The table below gives the Debye temperature and mean nearest-neighbour distance of 12 crystals of four elements. I calculated all values with PET-OMAD-S in UPET 0.3.1.

```
crystal      structure  elastic Debye temperature (K)  mean nearest-neighbour distance (Å)
Al2GaInN4           Pm                          611.1                               1.9237
ScAl2Ga3N6       P-4m2                          602.4                               1.9380
Ta2Nb3VC6         C2/m                          593.9                               2.1643
YScInN3           I4mm                          575.2                               2.2571
Ti2WSi3Ge3          C2                          515.6                               2.5746
Al2InAsP2           Cm                          359.4                               2.4061
Nb2SbPS2            Cm                          355.5                               2.4838
Ge4Te2SeS         C2/m                          270.2                               2.7751
Zn3Hg2SeS4        Imm2                          236.1                               2.3849
Y2GaSn2As         Amm2                          225.4                               2.9280
Li6InAuS4          R-3                          158.1                               2.3790
Na8MgIn3Pb4      P-6m2                          141.9                               3.1607
```

The Debye temperature ranges from 141.9 K for Na8MgIn3Pb4 to 611.1 K for Al2GaInN4. The table shows a general trend of smaller mean nearest-neighbour distances in crystals with higher Debye temperatures. Ti2WSi3Ge3 does not fit this tendency: its Debye temperature is higher than that of Li6InAuS4 (515.6 K against 158.1 K), yet its mean nearest-neighbour distance is larger (2.5746 Å against 2.3790 Å). Crystals that contain nitrogen, of which there are 3, average 596.2 K in Debye temperature, while the others average 317.3 K.

Whether each of these crystals can actually be made is not shown by such calculations. Some are known only on paper.